**Crystals that contain arsenic: volume per atom, minimum direct gap, static permittivity and electronic permittivity**

Here are 6 crystals that contain arsenic, with their volume per atom, minimum direct gap, static permittivity and electronic permittivity as calculated with PBE using VASP. Volumes from PBE usually come out slightly larger than measured ones, so its densities run slightly too low.

```
crystal                volume per atom (Å³)  minimum direct gap (eV)  static relative permittivity  electronic relative permittivity
ZrCoAs (half-Heusler)                  16.6                    1.929                         27.42                             18.40
PbSbAsO6 (P312)                        14.2                    2.393                         18.71                              4.52
ScAs (zinc blende)                     28.7                    1.569                         12.92                              8.56
Al2B3As5 (C2)                          17.4                    1.620                         11.88                             11.10
Al6As5P (P31m)                         23.1                    1.767                         11.36                              9.26
Al3As2P (I-4m2)                        22.6                    1.840                         11.20                              9.06
```

Where the volume per atom is larger, the minimum direct gap is mostly smaller. The tendency has exceptions, among them Al6As5P and Al2B3As5. Although the volume per atom of Al6As5P is larger, at 23.1 Å³ against 17.4 Å³, its minimum direct gap is larger: 1.767 eV against 1.620 eV. PbSbAsO6 tops the list for minimum direct gap with 2.393 eV, while ScAs comes last with 1.569 eV.